Maximum atomic spin moment, Fermi velocity and degree of spin polarisation near the Fermi level: results for crystals that contain arsenic

This table covers 8 crystals that contain arsenic. Listed are maximum atomic spin moment, Fermi velocity and degree of spin polarisation near the Fermi level, calculated at the r2SCAN+rVV10 level with VASP 6.6.1. The calculations used structures previously relaxed with PBEsol.

```
crystal  structure  max. spin moment of an atom (μB)  mean Fermi velocity (×10⁵ m/s)  degree of spin polarisation (%)
ZnCo2As    Heusler                             0.895                            5.16                             1.10
MnWAsP        P3m1                             2.550                            3.65                            13.35
MnMoAsP       P3m1                             2.552                            3.53                            20.41
Fe2AsI       P-6m2                             2.649                            2.42                            39.60
Fe2AsBr      P-6m2                             2.687                            2.00                            49.23
Fe2AsCl      P-6m2                             2.751                            1.84                            51.86
Mn2AsCl       P3m1                             4.354                            1.93                            70.00
PrAs     rock salt                             1.824                            0.31                            99.07
```

Degree of spin polarisation near the Fermi level generally runs against Fermi velocity: crystals whose Fermi velocity is higher mostly have a lower degree of spin polarisation near the Fermi level. An exception: Mn2AsCl has a Fermi velocity of 1.93 ×10⁵ m/s against 1.84 ×10⁵ m/s for Fe2AsCl, so the higher value, but a degree of spin polarisation near the Fermi level of 70.00 % against 51.86 %, which is higher. Values of degree of spin polarisation near the Fermi level range from 1.10 % for ZnCo2As to 99.07 % for PrAs. In the series Fe2AsCl 51.86 %, Fe2AsBr 49.23 %, Fe2AsI 39.60 %, only one element changes, and degree of spin polarisation near the Fermi level decreases at every step.